# Table of crystals of space group P3m1 with their minimum direct gap, mean nearest-neighbour distance and density

Below you'll find minimum direct gap, mean nearest-neighbour distance and density for 15 crystals of space group P3m1. These are calculated values (AM05, run in Quantum ESPRESSO 7.5). The mean atomic mass doesn't come out of the calculations at all. It is fixed by the formula.

| crystal | mean atomic mass (u) | minimum direct gap (eV) | mean nearest-neighbour distance (Å) | density (g/cm³) |
|---|---|---|---|---|
| MgZn3S4 | 44 | 2.3 | 2.333 | 3.6 |
| YInN2 | 58 | 0.8 | 2.185 | 5.8 |
| Mg2Hg2SeS3 | 78 | 0.5 | 2.513 | 5.2 |
| La2YScO6 | 51 | 3.4 | 2.270 | 6.0 |
| MgHgS2 | 72 | 0.7 | 2.488 | 5.0 |
| MgZn2BeTe4 | 84 | 1.7 | 2.586 | 5.0 |
| LaLuO3 | 72 | 4.6 | 2.243 | 8.5 |
| MgZnS2 | 38 | 2.4 | 2.355 | 3.0 |
| MgBeCd2Te4 | 96 | 1.3 | 2.676 | 5.1 |
| MgCdS2 | 50 | 1.9 | 2.478 | 3.5 |
| Zn3HgSeS3 | 71 | 0.8 | 2.366 | 5.5 |
| LaAlO3 | 43 | 2.6 | 2.044 | 5.4 |
| YAlN2 | 36 | 2.4 | 1.981 | 4.2 |
| Al2InP3 | 44 | 1.8 | 2.396 | 3.3 |
| Ca2SbI | 82 | 2.0 | 3.088 | 3.6 |

Going up in mean nearest-neighbour distance, the mean atomic mass mostly goes up as well: a larger mean nearest-neighbour distance tends to come with a higher mean atomic mass. Al2InP3 and LaLuO3 go against it. The mean nearest-neighbour distance of Al2InP3 is larger than that of LaLuO3 (2.396 Å and 2.243 Å), but the mean atomic mass of Al2InP3 is lower: 44 u compared with 72 u.

Mg2Hg2SeS3 and MgCdS2 are practically tied on mean nearest-neighbour distance (2.513 Å vs. 2.478 Å), while the mean atomic mass differs clearly (78 u vs. 50 u). At the top end for mean nearest-neighbour distance is Ca2SbI with 3.088 Å. At the bottom is YAlN2 with 1.981 Å. For MgZnS2 2.355 Å, MgCdS2 2.478 Å, MgHgS2 2.488 Å, where only one element is replaced by the next one down its group, the mean nearest-neighbour distance increases steadily.